Minimum direct gaps of crystals of two elements

For 7 crystals of two elements, the minimum direct gaps below were calculated with HSE06 in the unnamed code. Crystal structures come from a prior relaxation with PBEsol. The mean atomic mass is not a calculated result but follows from the formula.

| crystal | mean atomic mass (u) | minimum direct gap (eV) |
|---|---|---|
| ZrSe2 (P4_2/nmc) | 83.1 | 1.22 |
| In2O3 (Pbcn) | 55.5 | 2.48 |
| ZrS2 (P4_2/nmc) | 51.8 | 1.68 |
| ZrO2 (P4_2/nmc) | 41.1 | 5.80 |
| ZnF2 (rutile) | 34.5 | 6.18 |
| MnF2 (rutile) | 31.0 | 4.88 |
| Sc2O3 (R-3) | 27.6 | 6.01 |

The minimum direct gap tends to be smaller where the mean atomic mass is higher. One exception: In2O3 has a higher mean atomic mass than ZrS2 (55.5 u against 51.8 u), while its minimum direct gap is larger (2.48 eV against 1.68 eV). ZnF2 has the largest minimum direct gap in the table (6.18 eV), and ZrSe2 has the smallest (1.22 eV). Averaged over the 3 crystals that contain zirconium, the minimum direct gap is 2.90 eV. The remaining crystals average 4.89 eV.